**Crystals of space group Imm2 that contain nitrogen: formation energy and volume per atom**

The table below lists the formation energy and volume per atom of 10 crystals of space group Imm2 that contain nitrogen, all calculated with PBEsol in VASP.

<table>
<tr><th>crystal</th><th>formation energy (eV/atom)</th><th>volume per atom (Å³)</th></tr>
<tr><td>Ga2In3AsN4</td><td>-0.093</td><td>15.8</td></tr>
<tr><td>AlGa2As2N</td><td>-0.311</td><td>18.0</td></tr>
<tr><td>Al3Ga2AsN4</td><td>-0.744</td><td>12.7</td></tr>
<tr><td>YSc2GaN4</td><td>-1.461</td><td>11.8</td></tr>
<tr><td>ZrHfNbN3</td><td>-1.737</td><td>11.2</td></tr>
<tr><td>ZrHf2CN2</td><td>-1.702</td><td>11.8</td></tr>
<tr><td>Al3AsPN</td><td>-0.578</td><td>17.0</td></tr>
<tr><td>HfTi7N4</td><td>-1.459</td><td>12.4</td></tr>
<tr><td>Ga2InSbN2</td><td>-0.149</td><td>16.9</td></tr>
<tr><td>Ga8As2PN5</td><td>-0.210</td><td>14.9</td></tr>
</table>

Ga2In3AsN4 has the highest formation energy in the table at -0.093 eV/atom, while ZrHfNbN3 has the lowest at -1.737 eV/atom. On the whole, a larger volume per atom goes along with a higher formation energy in this set.

This does not hold for AlGa2As2N and Ga2In3AsN4: the volume per atom of AlGa2As2N is larger (18.0 Å³ compared with 15.8 Å³), but its formation energy is lower, -0.311 eV/atom against -0.093 eV/atom. Splitting the table, the 3 crystals that contain hafnium come to a mean formation energy of -1.633 eV/atom, and the others to -0.507 eV/atom.